### Computed values of outward shift of the neighbours, defect formation energy and maximum shift of a host atom for point defects in crystals that contain caesium

Listed below are 10 point defects in crystals that contain caesium with their outward shift of the neighbours, defect formation energy and maximum shift of a host atom. The values were calculated in MACE 0.3.16 at the MACE-MPA-0 level.

```
crystal     crystal structure                                                                       defect  mean outward shift of neighbours (Å)  defect formation energy (eV)  max. shift of a host atom (Å)
Cs2Se5             P2_12_12_1                                   Se vacancy (site 5 of 5), cell of 27 atoms                                 −0.80                          −0.6                           0.95
Cs2TiGe3O9             P6_3/m                                   O vacancy (next to 2 Ge), cell of 29 atoms                                 −0.28                           4.4                           0.36
CsKH2F4                  I422  K-on-Cs antisite, −1.5% biaxial strain in the (001) plane, cell of 32 atoms                                 −0.15                          −0.4                           0.18
CsO2                   I4/mmm          Cs vacancy, −2% biaxial strain in the (001) plane, cell of 23 atoms                                  0.00                           2.5                           0.46
CsRbGeF6                F-43m                                          Cs-on-Rb antisite, cell of 36 atoms                                  0.03                          −0.1                           0.04
CsAuBr3                I4/mmm                                                 Cs vacancy, cell of 29 atoms                                  0.07                           3.9                           0.15
CsH                 CsCl type                                                 Cs vacancy, cell of 31 atoms                                  0.11                           0.5                           0.35
CsCl                rock salt                                                 Cs vacancy, cell of 31 atoms                                  0.15                           2.9                           0.15
CsKBr2                   R-3m                                           Cs-on-K antisite, cell of 28 atoms                                  0.16                           0.0                           0.17
CsRbH2                   R-3m                                                 Rb vacancy, cell of 27 atoms                                  0.28                           1.1                           0.29
```

The outward shift of the neighbours and the defect formation energy appeared unrelated across the table. No crystal in the table had a defect formation energy above that of the O vacancy in Cs2TiGe3O9, which was 4.4 eV, or below that of the Se vacancy in Cs2Se5, which was −0.6 eV. Energies of the defects, all neutral, were given for atoms exchanged with the pure elements.